## Computed minimum direct gaps for crystals that contain selenium

I computed the minimum direct gaps for 9 crystals that contain selenium with r2SCANh, using the unnamed plane-wave code, and collect the results in the following table. Before these calculations, I relaxed the crystal structures with r2SCAN. I obtained the mean atomic mass from the formula of each crystal, not from the calculations.

```
crystal      structure  minimum direct gap (eV)  mean atomic mass (u)
CdHgSeS           Pmm2                      0.8                106.01
MgCdSeS           Pmm2                      2.7                 61.94
LiTaCu2Se4       P-42m                      2.7                 78.86
SnPb3Te2Se2         Pm                      1.0                144.18
Pb8Te4SeS3        R-3m                      1.2                146.45
PtPb3Te2Se2         Pm                      0.9                153.73
Mg2Zn2SeS3        P3m1                      3.1                 44.32
Cd2TeSe          I-42d                      1.5                107.85
ZnCdSeS           Pmm2                      2.0                 72.21
```

I find the largest minimum direct gap for Mg2Zn2SeS3 (3.1 eV) and the smallest for CdHgSeS (0.8 eV). The minimum direct gap and the mean atomic mass tend to move in opposite directions: where the minimum direct gap is larger, the mean atomic mass is mostly lower. Not every pair follows this. For Pb8Te4SeS3 the minimum direct gap is 1.2 eV and for CdHgSeS it is 0.8 eV, so Pb8Te4SeS3 has the larger minimum direct gap, yet the mean atomic mass of Pb8Te4SeS3, 146.45 u, is higher than that of CdHgSeS, 106.01 u.